**Distance to the site's neighbours and change in volume per atom, point defects in crystals that contain arsenic**

9 point defects in crystals that contain arsenic. Columns: distance to the site's neighbours and change in volume per atom. Values calculated with PET-OMAD-S, run in UPET 0.3.1.

```
crystal,crystal structure,defect,mean distance to neighbours (Å),change in volume (%)
Nb2AsC,P6_3/mmc,12.5% B,2.2508,0.411
LaRhAs,I4_1md,10% Si,2.2603,-0.231
Cu3AsSe4,I-42m,"Ni-doped, cell of 32 atoms",2.2694,-0.448
Ga3AlAs4,Cm,"Ge-doped, cell of 32 atoms",2.4617,0.013
GaAs,zinc blende,3.7% Ge,2.4667,0.102
In5As4P,R3m,"S-doped, cell of 30 atoms",2.6514,-0.274
Al2GaAs2P,Cm,11.1% Te,2.6560,1.280
Al2In2Sb3As,R3m,"Cd-doped, cell of 32 atoms",2.7335,-0.362
InAs,R-3m,"25% Sn, +0.8% biaxial strain in the (111) plane",2.8367,0.461
```

In this set, distance to the site's neighbours does not follow change in volume per atom in any clear way.